# Calculated density, formation energy and volume per atom of crystals of two elements

The table below lists the density, formation energy and volume per atom of 16 crystals of two elements, all of which were calculated with PET-OMat-S in UPET 0.3.1.

```
crystal  structure  density (g/cm³)  formation energy (eV/atom)  volume per atom (Å³)
LuSe     rock salt              9.4                       -1.58                  22.4
Lu5Sn3    P6_3/mcm              9.6                       -0.68                  26.5
ZnPd        P4/mmm              9.9                       -0.57                  14.5
NaH      rock salt              1.4                       -0.22                  14.1
Al3Ru        P-6m2              4.9                       -0.20                  15.4
Al7Ni        P-6m2              3.3                       -0.08                  15.5
Nb6W          Fmmm              9.8                        0.00                  18.0
Ni5Pd2        C2/m              9.9                        0.03                  12.2
Co7Rh         C2/m              9.4                        0.04                  11.4
SiSn11          Cm              5.2                        0.04                  35.3
InCu2         Amm2              8.6                        0.11                  15.6
ThGa12       Fm-3m              5.9                        0.11                  23.1
RhMo3        P-6m2             10.5                        0.16                  15.4
Co3Mo        P-6m2              9.3                        0.17                  12.1
Si5Sn7        P3m1              4.6                        0.17                  29.3
Al2Re     P6_3/mmc              8.0                        0.18                  16.6
```

In this table, the density and the volume per atom do not seem to be related in any clear way. The relation used here is that density is the mean atomic mass divided by the volume per atom, where a mass in u and a volume in Å³ give g/cm³ after multiplication by 1.6605.